The following table holds minimum direct gap, ionisation energy and electron affinity of 9 films that contain arsenic, as computed with LDA in GPAW 26.7.0. We take structures that were relaxed beforehand with PBE, not with the method of these calculations.

```
crystal,crystal structure,film,minimum direct gap (eV),ionisation energy (eV),electron affinity (eV)
Al3As2N(100),I-4m2,9.4 Å,0.41,4.895,4.5
InAs(110),zinc blende,10.9 Å,0.45,5.063,4.6
Ga4As3P(010),Cm,6.0 Å,0.61,5.268,4.9
AlGa2As2P(010),Imm2,6.0 Å,0.66,5.535,5.1
In2SbAs(11-20),P3m1,6.8 Å,0.97,5.214,4.5
Al2SbAs(100),P-4m2,19.1 Å,1.10,5.089,4.5
AlAs(110),zinc blende,14.2 Å,1.37,5.510,4.7
Al3As2P(110),–,"12 Å, P at the surface",1.47,5.564,4.6
GaInAsP(11-20),P3m1,4.1 Å,1.84,5.754,4.0
```

- The minimum direct gap spans from 0.41 eV for Al3As2N(100) to 1.84 eV for GaInAsP(11-20).
- We see a general tendency for a higher ionisation energy to go with a larger minimum direct gap.
- Compare Ga4As3P(010) with Al2SbAs(100): the ionisation energy of Ga4As3P(010) is higher (5.268 eV against 5.089 eV), and still its minimum direct gap is smaller, at 0.61 eV against 1.10 eV.
- The ionisation energy hardly separates AlGa2As2P(010) (5.535 eV) from AlAs(110) (5.510 eV). The minimum direct gap does, with 0.66 eV against 1.37 eV.